This table covers 12 crystals with the Heusler structure. The volume per atom, Young's modulus, elastic constant C12 and elastic constant C44 shown for each were calculated with LDA, with GPAW as the code.

| crystal | volume per atom (Å³) | Young's modulus (GPa) | C12 (GPa) | C44 (GPa) |
|---|---|---|---|---|
| ScGaCu2 | 13.7 | 129.7 | 116.45 | 74.0 |
| MgNi2Sn | 13.6 | 150.9 | 125.29 | 93.7 |
| TiInCu2 | 14.1 | 149.4 | 135.64 | 97.7 |
| HfAlCu2 | 14.0 | 153.9 | 136.07 | 78.5 |
| TiAlCu2 | 12.8 | 177.6 | 141.22 | 113.8 |
| ScPd2Sn | 16.6 | 99.8 | 146.36 | 70.5 |
| TiTaNb2 | 16.7 | 75.4 | 150.07 | 19.7 |
| TiGaCu2 | 12.7 | 146.3 | 155.25 | 106.7 |
| HfAlNi2 | 13.3 | 137.2 | 156.37 | 50.6 |
| Al2AuPd | 14.6 | 105.0 | 157.77 | 67.5 |
| TiAlNi2 | 12.0 | 196.5 | 168.85 | 108.4 |
| TiTaCu2 | 13.9 | 88.0 | 182.72 | 65.4 |

Of all the crystals listed, TiTaNb2 has the largest volume per atom at 16.7 Å³, while TiAlNi2 has the smallest at 12.0 Å³. The volume per atom and the Young's modulus mostly move in opposite directions here. A crystal with a larger volume per atom usually has a lower Young's modulus. For HfAlCu2 against HfAlNi2 it works the other way: the larger volume per atom belongs to HfAlCu2 (14.0 Å³ against 13.3 Å³), but the Young's modulus of HfAlCu2 is higher (153.9 GPa against 137.2 GPa). A good pair to compare is HfAlCu2 and TiTaCu2. Their volumes per atom are close, at 14.0 Å³ and 13.9 Å³, while their Young's moduli are well apart, at 153.9 GPa and 88.0 GPa. With LDA, the calculated volumes are usually a bit smaller than measured, and the densities correspondingly a bit higher.